The maximum atomic spin moment and change in volume per atom of point defects in crystals that contain oxygen

Each of the 16 point defects in crystals that contain oxygen in the table has its maximum atomic spin moment and change in volume per atom from a calculation with PBEsol, run in the unnamed plane-wave code.

```
crystal      crystal structure                      defect  max. spin moment of an atom (μB)  change in volume (%)
Mg2HfGeO6                   R3  Al-doped, cell of 40 atoms                             0.116                −1.769
ScMnAsO                 P4/nmm  Hf-doped, cell of 32 atoms                             1.668                −0.857
La2O3                    P-3m1  Eu-doped, cell of 45 atoms                             6.047                −0.653
LaAsO4                  I4_1/a  Ge-doped, cell of 24 atoms                             0.143                 0.570
SnO2                  I4_1/amd   N-doped, cell of 30 atoms                             0.682                 0.711
BaSc2Se4O12                P-1  Ga-doped, cell of 38 atoms                             0.067                 1.018
Ta2VO6                P4_2/mnm  Sb-doped, cell of 36 atoms                             1.756                 1.294
ZnSiO3                    Imm2                     16.7% N                             0.460                 1.721
Ti2MnFeO6                   R3  Sn-doped, cell of 40 atoms                             3.828                 1.854
CaZnC2O6                   R-3  Ga-doped, cell of 40 atoms                             0.129                 2.073
GeO2                  P4_12_12   H-doped, cell of 24 atoms                             0.102                 2.605
SrBiClO2                  Cmcm                      25% Se                             0.358                 2.656
MgO2                      Pa-3  Bi-doped, cell of 48 atoms                             0.432                 3.856
Li2MnO3                   C2/m   P-doped, cell of 36 atoms                             2.343                 4.782
Mg6ZnCrO8               P4/mmm   P-doped, cell of 32 atoms                             2.702                 5.824
CaMoO4                  I4_1/a   P-doped, cell of 24 atoms                             0.309                 6.602
```

In this table, the change in volume per atom and the maximum atomic spin moment show no clear relation. Of all entries, P-doped CaMoO4 shows the largest change in volume per atom and Al-doped Mg2HfGeO6 the smallest change in volume per atom.